## Crystals of space group C2 compared by minimum direct gaps

We calculate the minimum direct gaps of 12 crystals of space group C2 with mBJ, using VASP, and collect the results in the table below. The calculations start from structures relaxed with PBEsol. The mean atomic mass is fixed by the formula and needs no calculation.

\begin{tabular}{lrr}
\hline
crystal & mean atomic mass (u) & minimum direct gap (eV) \\
\hline
SiGeO4 & 27.45 & 6.5 \\
Ti2GeO6 & 29.37 & 4.8 \\
ScInSi2O7 & 29.81 & 5.8 \\
TiGe2O6 & 32.12 & 5.4 \\
ZrSiGe2O8 & 32.71 & 6.6 \\
Si3Ge2SnN8 & 32.88 & 3.6 \\
Si2Ge3SnN8 & 36.06 & 3.3 \\
Si2Ge3PbN8 & 42.38 & 2.4 \\
Ga2Cu2SeS3 & 55.21 & 1.4 \\
Hf2GeO6 & 58.40 & 6.2 \\
SiGe4Sn & 72.89 & 0.8 \\
Cd6TeSe3S2 & 91.92 & 1.9 \\
\hline
\end{tabular}

Crystals with a larger minimum direct gap tend to have a lower mean atomic mass, although the trend is not strict. The tendency does not hold for Hf2GeO6 and Si3Ge2SnN8. With a minimum direct gap of 6.2 eV, Hf2GeO6 exceeds Si3Ge2SnN8 (3.6 eV) in this respect, but its mean atomic mass of 58.40 u is higher than that of Si3Ge2SnN8, which is 32.88 u. ZrSiGe2O8 and Ti2GeO6 form a further counterexample. Although ZrSiGe2O8 has the larger minimum direct gap (6.6 eV versus 4.8 eV), it has a higher mean atomic mass, with 32.71 u against 29.37 u for Ti2GeO6. Crystals that contain oxygen, 6 in number, reach a mean minimum direct gap of 5.9 eV, while the others reach 2.2 eV.